The following table presents the Young's modulus and density of 8 crystals of space group C2/m that contain chlorine, as calculated with PET-OMat-S+D3(BJ) using UPET.

```
crystal    Young's modulus (GPa)  density (g/cm³)
NbBiCl8                       15             3.42
Sr2P2CCl2                     21             2.87
InAgCl4                       22             4.02
Cd2HgCl6                      22             4.61
CaCdCl4                       24             3.10
ZnCdCl4                       26             3.80
ZrSnN2Cl2                     44             4.90
ZrHfN2Cl2                     67             6.01
```

A higher density is, for the most part, accompanied by a higher Young's modulus. Cd2HgCl6 and ZnCdCl4 do not follow the tendency. The density is 4.61 g/cm³ for Cd2HgCl6 and 3.80 g/cm³ for ZnCdCl4, so higher for Cd2HgCl6, while the Young's modulus of Cd2HgCl6 (22 GPa) is lower than that of ZnCdCl4 (26 GPa). The highest density in the table belongs to ZrHfN2Cl2, with 6.01 g/cm³. The lowest density is that of Sr2P2CCl2, with 2.87 g/cm³.